**Table of electron affinity, minimum direct gap and ionisation energy for films that contain oxygen**

The following table gives calculated electron affinity, minimum direct gap and ionisation energy for 7 films that contain oxygen. The calculations used LDA as implemented in GPAW with local orbitals. The geometries used here come from an earlier relaxation with PBE.

| crystal | crystal structure | film | electron affinity (eV) | minimum direct gap (eV) | ionisation energy (eV) |
|---|---|---|---|---|---|
| HfO2(100) | P4_2/nmc | 10.8 Å | 2.68 | 3.7 | 6.32 |
| SiO2(001) | P4_32_12 | 8.8 Å | 4.22 | 3.9 | 8.10 |
| ZnBe3O4(010) | Amm2 | 6.8 Å | 4.28 | 0.4 | 4.67 |
| Zn3S2O(10-10) | – | 10 Å, O at the surface | 4.57 | 1.5 | 6.03 |
| HfSiO4(110) | F-43m | 5.8 Å | 4.70 | 0.7 | 5.39 |
| Ta2O5(010) | – | 13 Å, O at the surface | 5.19 | 1.7 | 5.95 |
| GeO2(0001) | P3_121 | 5.8 Å | 6.18 | 2.0 | 8.21 |

A higher ionisation energy tends to go with a larger minimum direct gap, although not in every case. One departure from the trend concerns Zn3S2O(10-10) and Ta2O5(010). The ionisation energy is 6.03 eV for Zn3S2O(10-10) and 5.95 eV for Ta2O5(010), while the minimum direct gap is 1.5 eV and 1.7 eV respectively, so the minimum direct gap of Zn3S2O(10-10) is smaller.

GeO2(0001) shows the highest ionisation energy in the table (8.21 eV), while ZnBe3O4(010) shows the lowest ionisation energy (4.67 eV). Although their ionisation energy is almost equal (8.10 eV for SiO2(001), 8.21 eV for GeO2(0001)), the two crystals differ markedly in minimum direct gap, with 3.9 eV and 2.0 eV.